### Computed mean nearest-neighbour distance and surface energy for films with (110) faces

Calculations with PET-OMat-S, run in UPET 0.3.1, provide the mean nearest-neighbour distance and surface energy of the 9 films with (110) faces below.

```
crystal         crystal structure    film  mean nearest-neighbour distance (Å)  surface energy (J/m²)
V2N(110)                 I4_1/amd   7.0 Å                                 1.91                   2.70
BP(110)               zinc blende   6.4 Å                                 1.92                   1.92
FeCoB(110)                   Fmmm   3.6 Å                                 1.96                   2.59
ScN(110)              zinc blende   6.8 Å                                 2.05                   1.51
TaC(110)              zinc blende  11.8 Å                                 2.06                   2.02
Hf3C2N(110)                I4/mmm   9.1 Å                                 2.25                   1.50
TiMoSi4(110)                 F222   6.1 Å                                 2.45                   2.34
CsRbPtCl6(110)              F-43m   3.7 Å                                 2.59                   0.10
TiAg(110)                  P4/nmm   4.1 Å                                 2.75                   1.43
```

Crystals with a larger mean nearest-neighbour distance tend to have a lower surface energy, though not in every case. Compared with ScN(110), TiMoSi4(110) has a larger mean nearest-neighbour distance (2.45 Å against 2.05 Å) and still a surface energy that is higher (2.34 J/m² against 1.51 J/m²). No crystal here exceeds V2N(110) in surface energy (2.70 J/m²), and none falls below CsRbPtCl6(110) (0.10 J/m²).